FLEUR calculations with PBEsol gave the effective electron mass and band gap of the 7 crystals of space group I4mm tabulated below. Mean atomic masses follow from the formulas, not from the calculations.

| crystal | electron mass (mₑ) | mean atomic mass (u) | band gap (eV) |
|---|---|---|---|
| YScGaN3 | 0.260 | 40.9 | 0.615 |
| LuMgAlO4 | 0.273 | 41.5 | 1.546 |
| LuMgScO4 | 0.744 | 44.0 | 2.646 |
| YScInN3 | 0.276 | 48.5 | 0.570 |
| LuYMgO4 | 0.509 | 50.3 | 3.179 |
| LaLuMgO4 | 0.546 | 57.5 | 2.826 |
| ScBiSeO2 | 0.326 | 73.0 | 1.327 |

The effective electron mass is largest for LuMgScO4 and smallest for YScGaN3, at 0.744 mₑ and 0.260 mₑ. Where the band gap is larger, the effective electron mass is mostly larger as well. LuYMgO4 and LuMgScO4 run against the tendency. LuYMgO4 has the larger band gap, 3.179 eV against 2.646 eV, yet the smaller effective electron mass, 0.509 mₑ against 0.744 mₑ. Crystals that contain lutetium (4 in the table) average 0.518 mₑ in effective electron mass, the remaining ones 0.287 mₑ.